## Density of states near the Fermi level and energy above the bulk of sheets that contain nickel

In this exercise we look at 8 sheets that contain nickel. Their density of states near the Fermi level and energy above the bulk were calculated with PBE+D3(BJ), using GPAW, and are listed in the table.

| crystal | form | DOS within 0.2 eV of the Fermi level (states/eV per atom) | energy above the bulk (J/m²) |
|---|---|---|---|
| NiSe | 2 layers | 1.2 | 0.87 |
| NiTe | 3 layers | 0.7 | 0.85 |
| Ni2TeS | 4 layers | 0.6 | 0.85 |
| Ni3P3TeCl3 | 2 layers | 0.6 | 0.53 |
| Ta2NiSe5 | 2 layers | 0.2 | 0.52 |
| Nb2NiS5 | single layer | 0.2 | 0.47 |
| NiPS3 | 2 layers | 0.2 | 0.39 |
| Ni3CuI8 | 2 layers | 0.5 | 0.32 |

In most cases, a crystal with a higher density of states near the Fermi level also has a higher energy above the bulk. Against this tendency, Ni3CuI8 has a higher density of states near the Fermi level than Ta2NiSe5 (0.5 states/eV per atom against 0.2 states/eV per atom) and still a lower energy above the bulk (0.32 J/m² against 0.52 J/m²).